Calculated values of maximum atomic spin moment, maximum gap near the Fermi level, distance to the site's neighbours and substitution energy are given below for 6 bromine-doped crystals. All were obtained with r2SCAN using VASP 6.6.1.

| crystal | crystal structure | defect | max. spin moment of an atom (μB) | max. gap near the Fermi level (eV) | mean distance to neighbours (Å) | substitution energy (eV) |
|---|---|---|---|---|---|---|
| Cr2S3 | R-3 | Br-doped, cell of 30 atoms | 3.403 | 0.53 | 2.658 | 0.384 |
| MgO2 | Pa-3 | Br-doped, cell of 48 atoms | 0.530 | 2.00 | 2.200 | 3.897 |
| CdS2 | Pa-3 | Br-doped, cell of 24 atoms | 0.452 | 0.70 | 2.778 | 0.384 |
| MgSe2 | Pa-3 | Br-doped, cell of 24 atoms | 0.451 | 1.00 | 2.772 | -0.004 |
| Li3PO4 | Pmn2_1 | Br-doped, cell of 32 atoms | 0.280 | 2.73 | 2.265 | 6.540 |
| SiO2 | P6_322 | Br-doped, cell of 36 atoms | 0.187 | 3.49 | 2.458 | 5.747 |

Among the crystals listed, Br-doped Li3PO4 has the highest substitution energy, at 6.540 eV, and Br-doped MgSe2 the lowest, at -0.004 eV. Where the maximum gap near the Fermi level is larger, the substitution energy is, as a rule, higher too. This tendency is not followed by Br-doped MgSe2 and Br-doped Cr2S3. Although Br-doped MgSe2 has the larger maximum gap near the Fermi level (1.00 eV against 0.53 eV), its substitution energy is lower (-0.004 eV against 0.384 eV). For the defect energies, neutral defects and exchange of atoms with the pure elements are assumed.